Calculated with r2SCAN in VASP: distance to the site's neighbours, change in volume per atom and density of states near the Fermi level of 7 point defects in crystals that contain silicon.

| crystal | crystal structure | defect | mean distance to neighbours (Å) | change in volume (%) | DOS within 0.4 eV of the Fermi level (states/eV per atom) |
|---|---|---|---|---|---|
| Si3Sn | Pmma | 12.5% Ga | 2.52 | −1.5 | 0.09 |
| Si2GeSn | P3m1 | 25% Mg | 2.59 | −1.0 | 0.16 |
| HfTiSi2Ge2 | F222 | Ta-doped, cell of 36 atoms | 2.80 | 0.0 | 0.30 |
| PtSi | Pnma | 12.5% Ga | 2.65 | 0.4 | 0.21 |
| Co2NiSi6 | P-3m1 | 4.17% As | 2.33 | 0.8 | 0.22 |
| Si3Sn2C | P3m1 | In-doped, cell of 24 atoms | 2.65 | 1.5 | 0.19 |
| NiSi | P2_13 | 6.25% Al | 2.53 | 2.5 | 0.39 |

The table shows a tendency: a larger change in volume per atom goes mostly with a higher density of states near the Fermi level. Against the trend, In-doped Si3Sn2C has a larger change in volume per atom than Ta-doped HfTiSi2Ge2, 1.5 % against 0.0 %, and a density of states near the Fermi level that is lower, 0.19 states/eV per atom against 0.30 states/eV per atom. Of the crystals listed, 3 contain tin. For them the change in volume per atom averages −0.3 %. The remaining crystals average 0.9 %.